Effective hole mass and minimum direct gap calculated for crystals that contain aluminium

The table lists the effective hole mass and minimum direct gap of 6 crystals that contain aluminium, as calculated with TM in VASP. Structural relaxation was carried out in advance with HSE06.

```
crystal	structure	hole mass (mₑ)	minimum direct gap (eV)
ZnAlSbTe	R3m	0.21	1.369
AlGaTeS2	Pmm2	2.02	2.580
Al4GaAsP4	Cm	0.36	1.852
GaAlAs2	P3m1	0.21	1.074
GaAlSb2	P3m1	0.14	0.428
GaAlP2	P3m1	0.35	1.746
```

Among the crystals listed, AlGaTeS2 has the largest minimum direct gap, at 2.580 eV, and GaAlSb2 the smallest, at 0.428 eV. Where the minimum direct gap is larger, the effective hole mass is, as a rule, larger too. In the series GaAlP2 1.746 eV, GaAlAs2 1.074 eV, GaAlSb2 0.428 eV, a single element is replaced by the next one down its group, and the minimum direct gap falls at each step.